For 11 point defects in crystals that contain tellurium, we calculated the substitution energy, distance to the site's neighbours and change in volume per atom with MACE-MPA-0, using MACE. The results are collected in the table.

| crystal | crystal structure | defect | substitution energy (eV) | mean distance to neighbours (Å) | change in volume (%) |
|---|---|---|---|---|---|
| MgCdTe2 | R3m | Sb-doped, −2% biaxial strain in the (0001) plane, cell of 28 atoms | 2.85 | 3.03 | 1.89 |
| Hg2TeS | R3m | Sb-doped, cell of 28 atoms | 0.46 | 2.82 | 1.73 |
| Ga2Te3 | I4_1md | Si-doped, cell of 30 atoms | 0.92 | 2.56 | -1.11 |
| CdHgTeS | P2 | P-doped, cell of 24 atoms | 0.96 | 2.58 | -3.28 |
| AlAgTe2 | P3m1 | Hg-doped, cell of 36 atoms | 0.00 | 2.92 | 1.30 |
| MgTe | wurtzite | Al-doped, cell of 36 atoms | 1.65 | 2.71 | -1.47 |
| ZnCd3Te2S2 | Cmm2 | Au-doped, cell of 32 atoms | 1.39 | 2.78 | 1.28 |
| Ga2Ag2Te3S | C2 | As-doped, cell of 32 atoms | 0.77 | 2.55 | -1.44 |
| Mg4Te2SeS | Pm | Br-doped, cell of 32 atoms | 0.32 | 2.94 | 0.19 |
| CdCu2SnTe2Se2 | Fmm2 | Ag-doped, cell of 32 atoms | 0.05 | 2.72 | 1.52 |
| Hg2TeSe | P3m1 | Mn-doped, cell of 36 atoms | -0.20 | 2.69 | -0.78 |

- Crystals with a larger distance to the site's neighbours tend to have a larger change in volume per atom as well.
- One exception is Br-doped Mg4Te2SeS, whose distance to the site's neighbours of 2.94 Å is larger than the 2.72 Å of Ag-doped CdCu2SnTe2Se2, whilst its change in volume per atom, 0.19 %, is smaller than 1.52 %.
- With 1.89 %, the change in volume per atom of Sb-doped MgCdTe2 is the largest in this table. The change in volume per atom of P-doped CdHgTeS, -3.28 %, is the smallest.
- Compare Al-doped MgTe and Ag-doped CdCu2SnTe2Se2. Their distance to the site's neighbours is almost equal, at 2.71 Å and 2.72 Å, while the change in volume per atom is -1.47 % for Al-doped MgTe and 1.52 % for Ag-doped CdCu2SnTe2Se2.

We treat the defects as neutral and take the pure elements as the source and sink for the exchanged atoms.